Calculated values of the effective electron mass, band gap and effective hole mass follow for 16 crystals of space group P1. The method is PBE, and the program is VASP 6.6.1.

```
crystal        electron mass (mₑ)  band gap (eV)  hole mass (mₑ)
AlIn5AsP5                   0.060           0.70            0.17
Te7Se2                      0.078           0.31            0.20
AlGa3In2AsP5                0.085           1.11            0.18
Zn3CdHg2S6                  0.106           0.86            0.28
Al6GaInB4As12               0.119           0.46            0.17
Zn3Cd2HgS6                  0.127           1.13            0.33
Al3GaIn2N6                  0.209           1.87            0.52
AlIn5WO12                   0.267           2.07            3.35
Al10GaBN12                  0.320           3.65            0.71
LuGaAg2O4                   0.384           1.16            1.92
NaLi7B4O10                  0.688           4.48            2.93
MgSi2Ge2Sn3N8               0.688           1.14            0.81
Cs2Ga2TeS3                  0.795           2.46            1.62
CsRbSb4S8                   0.799           1.41            1.46
ZrHfSi2N4O2                 1.229           2.95            1.42
Sc2TaNbO8                   1.663           2.63            2.47
```

- The effective electron mass ranges from 0.060 mₑ for AlIn5AsP5 to 1.663 mₑ for Sc2TaNbO8.
- In most cases, a crystal whose effective electron mass is larger also has a larger effective hole mass.
- An exception: ZrHfSi2N4O2, with a larger effective electron mass than AlIn5WO12 (1.229 mₑ against 0.267 mₑ), has an effective hole mass of 1.42 mₑ, which is smaller than the 3.35 mₑ of AlIn5WO12.
- For the 5 crystals that contain oxygen, the effective electron mass averages 0.846 mₑ, compared with 0.308 mₑ for all others.